## A table of mean nearest-neighbour distance and lattice parameter c for crystals of space group R-3c

The table below lists the mean nearest-neighbour distance and lattice parameter c of 14 crystals of space group R-3c, all calculated with r2SCAN+D3(BJ) in the unnamed code.

```
crystal    mean nearest-neighbour distance (Å)   c (Å)
Sr3LiNbO6                                 2.15  11.113
Sr3LiTaO6                                 2.15  11.121
In2O3                                     2.12  14.506
Mg3N2                                     2.08  14.179
ScInO3                                    2.05  13.982
LaAlO3                                    2.02  13.068
AlBiO3                                    2.00  12.909
GaInO3                                    1.99  13.109
LiWO3                                     1.96  13.486
LiTaO3                                    1.95  13.646
LiNbO3                                    1.95  13.645
TeO3                                      1.91  13.067
ScAlO3                                    1.90  12.392
Al2O3                                     1.85  12.957
```

Knowing the lattice parameter c of a crystal in this set tells you little about its mean nearest-neighbour distance.